This entry records the minimum direct gap, effective electron mass and mean nearest-neighbour distance of 7 crystals that contain carbon. The values came from optB88-vdW calculations run in SIESTA.

| crystal | minimum direct gap (eV) | electron mass (mₑ) | mean nearest-neighbour distance (Å) |
|---|---|---|---|
| TiC2O6 (C222) | 2.73 | 2.02 | 1.44 |
| GeC3O8 (C2) | 3.57 | 0.85 | 1.43 |
| TiSiC2 (R3m) | 1.39 | 0.79 | 1.96 |
| TiHgCO (P3m1) | 1.98 | 0.48 | 1.96 |
| SnCO4 (C2) | 1.61 | 0.44 | 1.68 |
| SiSnC2 (R3m) | 2.24 | 0.32 | 1.98 |
| SnC (wurtzite) | 0.64 | 0.06 | 2.22 |

The effective electron mass ranged from 0.06 mₑ for SnC up to 2.02 mₑ for TiC2O6. In most cases, a crystal with a larger effective electron mass showed a smaller mean nearest-neighbour distance. TiSiC2 and SnCO4 were one exception. Although TiSiC2 had the larger effective electron mass (0.79 mₑ, against 0.44 mₑ for SnCO4), its mean nearest-neighbour distance of 1.96 Å was larger than the 1.68 Å of SnCO4. Averaged over the 3 crystals that contain tin, the effective electron mass was 0.27 mₑ, against 1.03 mₑ for the rest.